### Computed density of states near the Fermi level, degree of spin polarisation near the Fermi level and maximum atomic spin moment of crystals that contain oxygen

We consider 7 crystals that contain oxygen. Their density of states near the Fermi level, degree of spin polarisation near the Fermi level and maximum atomic spin moment were computed in FLEUR at the PBE level and are listed below. Before these calculations, all structures were relaxed with PBEsol. The column for mean atomic mass is taken from the formula alone, not from the calculations.

```
crystal,structure,DOS within 0.2 eV of the Fermi level (states/eV per atom),mean atomic mass (u),degree of spin polarisation (%),max. spin moment of an atom (μB)
CeZnSbO,P4/nmm,1.37,86,97,0.9
La2CrNiO6,R-3,0.58,48,100,1.9
Sr2FeCoO6,Fm-3m,0.42,39,63,2.6
CoNiO2,R-3m,0.59,37,100,2.3
MnO,P4_2/mmc,0.50,35,18,3.0
CoNiO3,R-3,0.40,33,96,0.8
TiFeO3,R-3,0.39,30,100,3.5
```

Among these crystals, the density of states near the Fermi level of CeZnSbO is highest, namely 1.37 states/eV per atom. That of TiFeO3 is lowest, namely 0.39 states/eV per atom. A trend is visible. Crystals with a higher density of states near the Fermi level mostly show a higher mean atomic mass. Compare CoNiO2 and La2CrNiO6. The density of states near the Fermi level of CoNiO2 is higher, at 0.59 states/eV per atom against 0.58 states/eV per atom. Yet its mean atomic mass is lower: 37 u against 48 u.